Work function and density of states near the Fermi level for a set of films with (010) faces

Listed below are 11 films with (010) faces together with their work function and density of states near the Fermi level, as calculated in VASP 6.6.1 at the r2SCAN level. Before these calculations, the structures were relaxed using PBE, which is not the method used for the values here.

| crystal | crystal structure | film | work function (eV) | DOS within 0.2 eV of the Fermi level (states/eV per atom) |
|---|---|---|---|---|
| W3MoSi8(010) | Cmmm | 11.8 Å | 4.6 | 0.3 |
| TiMo2(010) | Fmmm | 11.4 Å | 4.6 | 1.0 |
| Al2Mo(010) | Cmmm | 18.2 Å | 4.3 | 0.7 |
| LaSi(010) | Pnma | 8.0 Å | 2.8 | 0.6 |
| NbW2Mo2(010) | Cm | 6.8 Å | 4.7 | 0.9 |
| TaNbAl6(010) | C2/m | 9.6 Å | 4.4 | 0.4 |
| PdTeSe(010) | P2_1/c | 12.8 Å | 4.9 | 0.6 |
| Al6Co(010) | Immm | 9.4 Å | 4.5 | 0.5 |
| GeSn(010) | Fmmm | 10.9 Å | 4.3 | 0.5 |
| HfWO4(010) | Cmmm | 14.0 Å | 3.6 | 0.7 |
| TiPtSiGe(010) | Pmc2_1 | 19.6 Å | 4.8 | 0.6 |

The highest density of states near the Fermi level in the table belongs to TiMo2(010), at 1.0 states/eV per atom, and the lowest to W3MoSi8(010), at 0.3 states/eV per atom. Sorting the crystals by work function does not bring any clear order to the density of states near the Fermi level.